Crystals of space group P6_3/mmc and their volume per atom and maximum zone-centre phonon frequency without LO shift

In this section I turn to 11 crystals of space group P6_3/mmc. Their volume per atom and maximum zone-centre phonon frequency without LO shift, as listed below, come from calculations with PBE that I carried out in CP2K 2026.2.

| crystal | volume per atom (Å³) | max. phonon at Γ, no LO shift (cm⁻¹) |
|---|---|---|
| Ba3BiP | 43.46 | 294.6 |
| C | 5.74 | 1307.0 |
| Pd | 15.53 | 216.7 |
| TaGe | 22.21 | 290.4 |
| WN2 | 9.58 | 1095.4 |
| TiGe | 21.80 | 311.8 |
| MoP2 | 16.69 | 557.7 |
| AlW2N | 12.87 | 583.7 |
| CaAuAs | 23.14 | 212.3 |
| Nb2SnC | 16.31 | 620.5 |
| LaMoGe3 | 20.43 | 266.5 |

No crystal in the table exceeds Ba3BiP in volume per atom (43.46 Å³), and none falls below C (5.74 Å³). On the whole, crystals with a larger volume per atom have a lower maximum zone-centre phonon frequency without LO shift, although there are exceptions. Consider TiGe and Pd. The volume per atom is 21.80 Å³ for TiGe and 15.53 Å³ for Pd, so TiGe has the larger volume per atom. Its maximum zone-centre phonon frequency without LO shift, however, is higher: 311.8 cm⁻¹, as against 216.7 cm⁻¹.